**Calculated mean nearest-neighbour distance and bulk modulus of crystals that contain silicon**

The following table gives the mean nearest-neighbour distance and bulk modulus of 14 crystals that contain silicon. Every value in it was calculated with MACE-MPA-0 in MACE 0.3.16.

```
crystal	mean nearest-neighbour distance (Å)	bulk modulus (GPa)
NiPd5SiGe2 (Pm)	2.46	135.05
Si2PbC3 (P3m1)	1.96	192.74
MnMoSi2 (P2_1)	2.40	158.60
TaNbWSi6 (Fmm2)	2.64	233.54
NiSi (P2_13)	2.35	188.40
TiVSi2 (P2_1/m)	2.42	149.21
WSi3O8 (C2)	1.65	14.16
Zn4SiGe3O12 (R3)	1.90	193.11
SiGe (Pmc2_1)	2.39	78.20
HfSi2SnO8 (Immm)	1.85	226.13
PdPt3Si4 (Pmc2_1)	2.43	178.42
Fe8Si7Ge (R3)	2.28	178.11
Zn4SiSnO8 (I-4)	1.86	109.99
Ni5Si3 (Cmmm)	2.36	183.36
```

At one end of the range in bulk modulus stands TaNbWSi6 with 233.54 GPa, at the other WSi3O8 with 14.16 GPa. Here mean nearest-neighbour distance and bulk modulus do not follow each other in any obvious way. With 2.39 Å and 2.36 Å, SiGe and Ni5Si3 are almost equal in mean nearest-neighbour distance. Their bulk modulus, however, is 78.20 GPa and 183.36 GPa.

Whether all of these crystals can actually be made is not something these calculations reveal, and some are known only on paper.